Calculated density, elastic constant C11, shear modulus and longitudinal speed of sound of crystals that contain molybdenum

The table lists the density, elastic constant C11, shear modulus and longitudinal speed of sound of 10 crystals that contain molybdenum, calculated with SevenNet-0 in SevenNet.

| crystal | structure | density (g/cm³) | C11 (GPa) | shear modulus (GPa) | longitudinal speed of sound (km/s) |
|---|---|---|---|---|---|
| BeMoO4 | I-4 | 2.29 | 107.9 | 22.9 | 6.7 |
| TaNbMoP3 | R3 | 8.24 | 234.2 | 72.3 | 5.9 |
| WMo6 | R-3 | 11.29 | 279.9 | 11.4 | 5.0 |
| Nb2Mo3 | I4/mmm | 9.34 | 282.9 | 36.2 | 5.4 |
| Ta3WMo2 | P4/mmm | 14.95 | 300.1 | 41.9 | 4.4 |
| Hf2Ti2MoN5 | R3m | 9.76 | 321.3 | 78.3 | 6.0 |
| Hf3MoN4 | P-6m2 | 12.68 | 340.2 | 83.2 | 5.4 |
| CrMoC2 | R-3m | 7.41 | 354.2 | 39.5 | 6.4 |
| ZrHf3WMoN6 | R3 | 12.20 | 354.6 | 101.0 | 5.6 |
| TaWMoN3 | R3 | 13.03 | 452.1 | 93.7 | 5.8 |

In general, the shear modulus is higher where the elastic constant C11 is higher. Compared with TaNbMoP3, Nb2Mo3 goes against the tendency. Its elastic constant C11 is higher (282.9 GPa against 234.2 GPa), but its shear modulus is lower (36.2 GPa against 72.3 GPa).